The Debye temperature, bulk modulus and maximum zone-centre phonon frequency without LO shift of 11 crystals that contain germanium, calculated at the PET-MAD-S 1.6 level with UPET 0.3.1, are listed in the table.

```
crystal	structure	elastic Debye temperature (K)	bulk modulus (GPa)	max. phonon at Γ, no LO shift (cm⁻¹)
GeSn2Pb	P-4m2	174.82	43.17	210
NaTlGeF6	F-43m	243.70	35.08	602
GePb5C4	Imm2	251.88	71.00	491
LuPdGe	P6_3mc	258.71	106.28	201
SiGe5	P2_1	351.33	60.13	390
MoGeS4	Imma	354.25	53.52	395
Si3Ge2Sn	P3m1	360.47	69.16	477
W2Ge3C5	I-4m2	374.39	192.95	761
GeSn5C4	Imm2	391.99	106.25	613
Si5Ge2C3	C2	719.31	140.38	713
Si3Ge3N8	C2	804.59	242.39	929
```

- The highest maximum zone-centre phonon frequency without LO shift is found for Si3Ge3N8 (929 cm⁻¹), the lowest for LuPdGe (201 cm⁻¹).
- In most cases, the maximum zone-centre phonon frequency without LO shift is higher where the Debye temperature is higher.
- An exception is provided by SiGe5 and NaTlGeF6: SiGe5 has the higher Debye temperature (351.33 K against 243.70 K), yet its maximum zone-centre phonon frequency without LO shift is lower (390 cm⁻¹ against 602 cm⁻¹).
- Another deviation is observed for MoGeS4 relative to GePb5C4. The Debye temperature of MoGeS4 is higher, at 354.25 K compared with 251.88 K, whereas its maximum zone-centre phonon frequency without LO shift is lower, at 395 cm⁻¹ compared with 491 cm⁻¹.